Table contents: density, lattice thermal conductivity at 300 K and mean nearest-neighbour distance of 7 crystals that contain lithium, from PET-OMat-S+D3(BJ) calculations performed with UPET.

| crystal | structure | density (g/cm³) | lattice thermal conductivity at 300 K (W/(m K)) | mean nearest-neighbour distance (Å) |
|---|---|---|---|---|
| KLiSe | P4/nmm | 2.973 | 4.36 | 2.830 |
| LiCdP | half-Heusler | 4.564 | 6.30 | 2.609 |
| LiMgP | half-Heusler | 2.012 | 12.02 | 2.555 |
| LiZnAs | half-Heusler | 4.869 | 8.08 | 2.536 |
| LiGeBS4 | I-4 | 2.803 | 7.73 | 2.035 |
| LiPN2 | I-42d | 2.991 | 46.55 | 1.746 |
| LiGeBO4 | I-4 | 3.635 | 20.21 | 1.594 |

In most cases the mean nearest-neighbour distance is smaller where the lattice thermal conductivity at 300 K is higher. LiMgP deviates from this trend: its lattice thermal conductivity at 300 K (12.02 W/(m K)) exceeds that of LiGeBS4 (7.73 W/(m K)), yet its mean nearest-neighbour distance (2.555 Å) is larger than that of LiGeBS4 (2.035 Å). The mean nearest-neighbour distance ranges from 1.594 Å for LiGeBO4 to 2.830 Å for KLiSe.